## The density and mean nearest-neighbour distance of crystals that contain nitrogen

For this report I calculated the density and mean nearest-neighbour distance of 11 crystals that contain nitrogen, using MACE-MPA-0 in MACE, and the results are gathered in the table below. The mean atomic mass was not calculated but simply worked out from each formula.

| crystal | structure | density (g/cm³) | mean nearest-neighbour distance (Å) | mean atomic mass (u) |
|---|---|---|---|---|
| Al8SiCS2N4 | Amm2 | 2.8 | 2.017 | 23.5 |
| Al3InN4 | Pm | 4.4 | 1.924 | 31.5 |
| Sc2InN3 | Amm2 | 4.9 | 2.156 | 41.1 |
| Ti7C2N5 | C2/m | 5.2 | 2.107 | 30.7 |
| YSc3In2P2N4 | C2/m | 5.2 | 2.296 | 47.6 |
| Zn2SiGeN4 | Pc | 5.3 | 1.866 | 35.9 |
| AlBiN2 | P4/mmm | 7.9 | 2.403 | 66.0 |
| MnMoN2 | P-6m2 | 8.1 | 2.097 | 44.7 |
| TaNb3V2N6 | P3m1 | 8.7 | 2.170 | 53.8 |
| TaNb3N4 | C2 | 9.8 | 2.224 | 64.5 |
| ZrHfN2 | P4/mmm | 10.4 | 2.283 | 74.4 |

On the whole, crystals with a larger mean nearest-neighbour distance also have a higher mean atomic mass, although the pattern is not perfect. Al8SiCS2N4 goes against this. Its mean nearest-neighbour distance is larger than that of Zn2SiGeN4 (2.017 Å against 1.866 Å), yet its mean atomic mass is lower (23.5 u against 35.9 u).